For 6 crystals with the Heusler structure, the lattice parameter a and minimum optical phonon frequency were calculated with PET-OMAD-S in UPET 0.3.1, and the table gathers the results.

```
crystal	a (Å)	min. optical phonon at Γ (cm⁻¹)
TiInAu2	6.557	82.64
LiZnPd2	5.949	151.12
Li2InSn	6.721	81.96
AlNi2W	5.850	139.05
AlCu2Pt	5.915	165.41
Al2CuAg	6.153	78.90
```

Of all the crystals listed, Li2InSn has the largest lattice parameter a (6.721 Å) and AlNi2W the smallest lattice parameter a (5.850 Å). Where the lattice parameter a is larger, the minimum optical phonon frequency is usually lower. One pair that goes against it is TiInAu2 and Al2CuAg. Although TiInAu2 has the larger lattice parameter a, 6.557 Å compared with 6.153 Å, its minimum optical phonon frequency of 82.64 cm⁻¹ is higher than the 78.90 cm⁻¹ of Al2CuAg.